### Point defects in crystals that contain silicon: calculated maximum shift of a host atom, defect formation energy and gap between filled and empty levels

For 11 point defects in crystals that contain silicon, the maximum shift of a host atom, defect formation energy and gap between filled and empty levels were calculated with r2SCAN+rVV10, using the unnamed plane-wave code, and are summarised in the table.

| crystal | crystal structure | defect | max. shift of a host atom (Å) | defect formation energy (eV) | gap between filled and empty levels (eV) |
|---|---|---|---|---|---|
| ScInSiGeO7 | P1 | H interstitial, cell of 34 atoms | 0.748 | 1.712 | 0.000 |
| CoSi | P2_13 | B interstitial, cell of 33 atoms | 0.305 | 3.381 | 0.000 |
| NiRuSiGe | P2_1 | Si-on-Ru antisite, cell of 32 atoms | 0.311 | 3.627 | 0.000 |
| GeSiC2 | P-6m2 | C vacancy (next to 3 Si), cell of 35 atoms | 0.049 | 4.406 | 0.000 |
| SiGe | zinc blende | F interstitial, cell of 33 atoms | 0.821 | −1.281 | 0.000 |
| Si9Sn | R3m | Sn-on-Si antisite (site 1 of 9), cell of 30 atoms | 0.216 | −0.314 | 0.034 |
| SiC4 | R-3m | Si vacancy, cell of 69 atoms | 0.208 | 6.100 | 0.065 |
| SiGe2Sn | P-4m2 | Ge-on-Sn antisite, cell of 32 atoms | 0.132 | −0.135 | 0.325 |
| Si3Ge5Sn2 | Imm2 | Ge-on-Si antisite (site 1 of 2), cell of 30 atoms | 0.045 | −0.023 | 0.433 |
| SiGeO4 | Cmmm | F interstitial, cell of 25 atoms | 0.792 | 3.791 | 2.247 |
| Si3GeO8 | P1 | Ge-on-Si antisite (site 2 of 3), cell of 24 atoms | 0.491 | 3.846 | 5.360 |

A clear connection between the defect formation energy and the gap between filled and empty levels is not apparent in these data. The F interstitial in SiGeO4 and the Ge-on-Si antisite in Si3GeO8 have nearly the same defect formation energy (3.791 eV and 3.846 eV) but clearly different values of the gap between filled and empty levels (2.247 eV and 5.360 eV). Among the 3 crystals that contain oxygen, the gap between filled and empty levels averages 2.536 eV, against 0.107 eV among the others.

The defects considered are neutral, and the energies refer to atoms exchanged with the pure elements.